# Crystals of space group P3m1 compared by density and mean nearest-neighbour distance

Using UPET at the PET-OMat-S level, we computed the density and mean nearest-neighbour distance of 14 crystals of space group P3m1. The table collects these results.

| crystal | density (g/cm³) | mean nearest-neighbour distance (Å) |
|---|---|---|
| AlBN2 | 3.27 | 1.65 |
| YAl3N4 | 3.79 | 1.94 |
| MgCu2O3 | 4.67 | 1.96 |
| Al3Ga3As2N4 | 4.73 | 2.02 |
| SrGaSiH | 4.08 | 2.12 |
| Al2BAs3 | 3.93 | 2.29 |
| La5AlO9 | 6.20 | 2.32 |
| Co2NiCu2 | 9.00 | 2.47 |
| SiGe11 | 4.85 | 2.47 |
| AlInNi2Cu2 | 7.69 | 2.52 |
| MgZn2Te3 | 4.77 | 2.70 |
| MgZnTe2 | 4.46 | 2.72 |
| AuBiTe2 | 7.25 | 2.89 |
| KNaPb7 | 7.71 | 3.39 |

- Crystals with a higher density mostly have a larger mean nearest-neighbour distance as well, although this is a tendency rather than a strict rule.
- La5AlO9 and MgZnTe2 go against this. The density is higher for La5AlO9 (6.20 g/cm³) than for MgZnTe2 (4.46 g/cm³), whereas the mean nearest-neighbour distance of La5AlO9, 2.32 Å, is smaller than that of MgZnTe2, 2.72 Å.
- A second exception is MgCu2O3 compared with Al2BAs3: the density of MgCu2O3 is higher (4.67 g/cm³ against 3.93 g/cm³), yet its mean nearest-neighbour distance is smaller (1.96 Å against 2.29 Å).
- No crystal in the table exceeds Co2NiCu2 in density (9.00 g/cm³), and none falls below AlBN2 (3.27 g/cm³).
- The 3 crystals that contain copper have a mean density of 7.12 g/cm³, the others one of 5.00 g/cm³.
- Although AlInNi2Cu2 and KNaPb7 agree closely in density (7.69 g/cm³ and 7.71 g/cm³), the mean nearest-neighbour distance of AlInNi2Cu2 is 2.52 Å and that of KNaPb7 is 3.39 Å.